# Computed density of states near the Fermi level, volume per atom and density of selected crystals of three elements

The calculations used PBEsol as implemented in SIESTA. They were carried out for 9 crystals of three elements. The table gives the resulting density of states near the Fermi level, volume per atom and density. The mean atomic mass was taken from the formula. The calculations do not affect it.

| crystal | structure | DOS within 0.2 eV of the Fermi level (states/eV per atom) | volume per atom (Å³) | mean atomic mass (u) | density (g/cm³) |
|---|---|---|---|---|---|
| CaRu2P2 | I4/mmm | 0.29 | 15.7 | 60.83 | 6.4 |
| Ti3NiS6 | R-3 | 0.36 | 16.1 | 39.47 | 4.1 |
| YRu2P2 | I4/mmm | 0.39 | 15.4 | 70.60 | 7.6 |
| Ti4NbN5 | C2/m | 0.41 | 9.6 | 35.44 | 6.1 |
| TaSbS5 | I4mm | 0.43 | 32.3 | 66.14 | 3.4 |
| ScCo2Si2 | I4/mmm | 0.52 | 13.4 | 43.80 | 5.4 |
| Ti2GaSi | P6_3/mmc | 0.58 | 16.8 | 48.39 | 4.8 |
| HfRuN2 | P-6m2 | 0.67 | 10.7 | 76.89 | 11.9 |
| ScTiSi | P4/nmm | 0.85 | 17.7 | 40.30 | 3.8 |

In most pairs of crystals, the one with the higher density has the smaller volume per atom. An exception appears with CaRu2P2 and ScCo2Si2. With 6.4 g/cm³, CaRu2P2 has the higher density, while ScCo2Si2 has 5.4 g/cm³. The volume per atom of CaRu2P2, 15.7 Å³, is larger than the 13.4 Å³ of ScCo2Si2. The larger volume per atom of CaRu2P2 would lower its density. Its heavier atoms raise it more. The mean atomic masses are 60.83 u for CaRu2P2 and 43.80 u for ScCo2Si2. This accounts for CaRu2P2 being the denser crystal. TaSbS5 has the largest volume per atom of the table, 32.3 Å³. Ti4NbN5 has the smallest, 9.6 Å³.